For 15 crystals that contain lutetium, the band gap and effective electron mass below were calculated with PBEsol in GPAW 26.7.0. The structures were relaxed beforehand with PBE. Mean atomic mass comes from the formula, not from the calculations.

<table>
<tr><th>crystal</th><th>structure</th><th>band gap (eV)</th><th>electron mass (mₑ)</th><th>mean atomic mass (u)</th></tr>
<tr><td>LuYSi2O7</td><td>C2</td><td>4.6</td><td>0.5</td><td>39</td></tr>
<tr><td>LuYV2O8</td><td>I-4</td><td>2.5</td><td>2.4</td><td>41</td></tr>
<tr><td>LuBe2N2Cl</td><td>P-6m2</td><td>0.9</td><td>0.9</td><td>43</td></tr>
<tr><td>LaLuAl2O6</td><td>P-3m1</td><td>3.1</td><td>0.4</td><td>46</td></tr>
<tr><td>LuGa3O6</td><td>R3</td><td>2.5</td><td>0.3</td><td>48</td></tr>
<tr><td>LuY2ScO6</td><td>R3</td><td>4.4</td><td>0.6</td><td>49</td></tr>
<tr><td>LaLuSc2O6</td><td>R32</td><td>3.7</td><td>0.7</td><td>50</td></tr>
<tr><td>LuCrO3</td><td>R-3c</td><td>1.5</td><td>1.1</td><td>55</td></tr>
<tr><td>LuGaO3</td><td>R32</td><td>2.6</td><td>0.3</td><td>59</td></tr>
<tr><td>LuYO3</td><td>R32</td><td>4.2</td><td>0.4</td><td>62</td></tr>
<tr><td>LuYO3</td><td>R3c</td><td>4.2</td><td>0.4</td><td>62</td></tr>
<tr><td>LuInO3</td><td>R32</td><td>2.1</td><td>0.3</td><td>68</td></tr>
<tr><td>Lu3GaO6</td><td>Cm</td><td>2.6</td><td>0.4</td><td>69</td></tr>
<tr><td>RbLuO2</td><td>R-3m</td><td>3.2</td><td>0.4</td><td>73</td></tr>
<tr><td>LuTlO2</td><td>R-3m</td><td>1.0</td><td>0.6</td><td>103</td></tr>
</table>

Across these entries, effective electron mass and band gap vary without a clear connection. LuYSi2O7 has the largest band gap in the table (4.6 eV), and LuBe2N2Cl has the smallest (0.9 eV). Mean band gap: 4.0 eV for the 5 crystals that contain yttrium, 2.3 eV for the rest.